We calculated the electron affinity, minimum direct gap and ionisation energy of 15 films that contain tantalum with PBEsol as implemented in VASP 6.6.1, and the table that follows reports the values obtained.

| crystal | crystal structure | film | electron affinity (eV) | minimum direct gap (eV) | ionisation energy (eV) |
|---|---|---|---|---|---|
| YTaO4(010) | P2_1/c | 4.9 Å | 3.34 | 4.306 | 7.648 |
| TaPO5(100) | P4/nmm | 6.5 Å | 5.11 | 3.126 | 8.031 |
| MgTaNbO6(001) | P-42_1m | 9.2 Å | 5.83 | 1.796 | 7.629 |
| Ta2O5(010) | – | 13 Å, O at the surface | 4.73 | 1.932 | 5.635 |
| Ta3P3Se2O13(100) | – | 10 Å, Se at the surface | 4.75 | 0.820 | 5.548 |
| TaBO4(110) | I4_1/amd | 4.4 Å | 4.98 | 3.007 | 7.926 |
| Ta2NbN5(001) | – | 10 Å, Nb at the surface | 3.47 | 1.322 | 4.640 |
| BaTaSbO6(11-20) | P312 | 8.1 Å | 4.92 | 2.380 | 7.303 |
| Li4TaAlO6(010) | Amm2 | 5.2 Å | 1.99 | 3.301 | 5.145 |
| TaVO5(010) | P2_1/m | 7.4 Å | 4.97 | 1.763 | 6.654 |
| TaNbAg2O6(11-20) | R-3 | 8.2 Å | 4.33 | 1.686 | 6.020 |
| Ta3N5(001) | Cmcm | 15.4 Å | 3.61 | 1.322 | 4.771 |
| Ta2SbN5(001) | – | 10 Å, Sb at the surface | 4.48 | 0.632 | 5.035 |
| TaNbO5(010) | Cm | 9.6 Å | 4.10 | 2.193 | 6.190 |
| TaVCdO6(010) | Cm | 7.4 Å | 4.42 | 2.399 | 6.816 |

Within the table, YTaO4(010) has the largest minimum direct gap, at 4.306 eV, while Ta2SbN5(001) has the smallest, at 0.632 eV. A general tendency emerges from the data, in that a higher ionisation energy is usually found in crystals with a larger minimum direct gap. Not all crystals follow the trend, as Li4TaAlO6(010) and MgTaNbO6(001) show. The minimum direct gap is larger for Li4TaAlO6(010) (3.301 eV versus 1.796 eV), but the ionisation energy of Li4TaAlO6(010), 5.145 eV, is lower than that of MgTaNbO6(001), 7.629 eV. The mean minimum direct gap amounts to 2.392 eV among the 12 crystals that contain oxygen and to 1.092 eV among the remaining ones.